Substitution energy and maximum gap near the Fermi level of point defects in crystals that contain oxygen

We consider 8 point defects in crystals that contain oxygen. Their substitution energy and maximum gap near the Fermi level were calculated with GPAW 26.7.0 at the LDA level and are listed below.

| crystal | crystal structure | defect | substitution energy (eV) | max. gap near the Fermi level (eV) |
|---|---|---|---|---|
| AlIn3O6 | R3 | Sn-doped, cell of 40 atoms | 0.8 | 1.72 |
| Mg2NbAlO6 | R3 | Si-doped, cell of 40 atoms | 2.3 | 3.74 |
| Hf2SiSnO8 | I-4m2 | Bi-doped, cell of 48 atoms | 3.4 | 2.01 |
| Ba2ScNbO6 | Fm-3m | K-doped, cell of 30 atoms | 4.4 | 2.74 |
| ZrSO | P2_13 | N-doped, cell of 24 atoms | 4.8 | 2.21 |
| Mg7ZnO8 | Cmmm | N-doped, cell of 32 atoms | 6.2 | 3.46 |
| MgZnO2 | P-4m2 | Ag-doped, cell of 32 atoms | 6.6 | 1.10 |
| ZrO2 | P4_2/nmc | Bi-doped, cell of 24 atoms | 8.5 | 2.82 |

The maximum gap near the Fermi level ranges from 1.10 eV for Ag-doped MgZnO2 to 3.74 eV for Si-doped Mg2NbAlO6. Sorting the crystals by substitution energy gives no recognizable order in the maximum gap near the Fermi level.

All defects considered are neutral. Their energies are given for atoms exchanged with the pure elements.